**Films with (11-20) faces compared by minimum direct gap, electron affinity and ionisation energy**

Below are 13 films with (11-20) faces with their minimum direct gap, electron affinity and ionisation energy, all calculated with PBE using SIESTA. Before these calculations, the crystal structures were relaxed with r2SCAN.

| crystal | crystal structure | film | minimum direct gap (eV) | electron affinity (eV) | ionisation energy (eV) |
|---|---|---|---|---|---|
| CsGeCl3(11-20) | R3m | 3.9 Å | 3.49 | 2.0 | 5.5 |
| SnPbSe2(11-20) | R-3m | 17.3 Å | 0.62 | 3.7 | 4.3 |
| GaInBiAs(11-20) | R3m | 8.8 Å | 0.65 | 3.7 | 4.3 |
| Zn5Te4Se(11-20) | R3m | 8.5 Å | 2.03 | 3.3 | 5.3 |
| AlInP2(11-20) | R3m | 4.0 Å | 2.24 | 3.5 | 5.7 |
| Zn2SeS(11-20) | P3m1 | 7.8 Å | 2.78 | 3.1 | 5.9 |
| Na2PtC2(11-20) | P-3m1 | 4.5 Å | 0.92 | 1.7 | 2.6 |
| Si3Sn(11-20) | P3m1 | 4.0 Å, H-capped | 3.10 | 2.7 | 5.4 |
| K2PtC2(11-20) | P-3m1 | 10.4 Å | 0.75 | 1.1 | 1.9 |
| ZnCdSeS(11-20) | R3m | 8.0 Å | 1.94 | 3.9 | 5.9 |
| AlGa2Sb2As(11-20) | P3m1 | 8.5 Å | 1.08 | 3.8 | 4.6 |
| BaCd2P2(11-20) | P-3m1 | 4.5 Å | 1.33 | 2.3 | 3.7 |
| KYS2(11-20) | R-3m | 4.1 Å | 3.13 | 1.9 | 5.0 |

Crystals with a higher ionisation energy mostly have a larger minimum direct gap. The tendency does not hold for ZnCdSeS(11-20) against KYS2(11-20). With an ionisation energy of 5.9 eV against 5.0 eV, ZnCdSeS(11-20) still has a minimum direct gap of 1.94 eV, which is smaller than the 3.13 eV of KYS2(11-20). The tendency fails for SnPbSe2(11-20) and Na2PtC2(11-20) too. With 4.3 eV against 2.6 eV, the ionisation energy of SnPbSe2(11-20) is higher, yet its minimum direct gap, 0.62 eV, is smaller than the 0.92 eV found for Na2PtC2(11-20).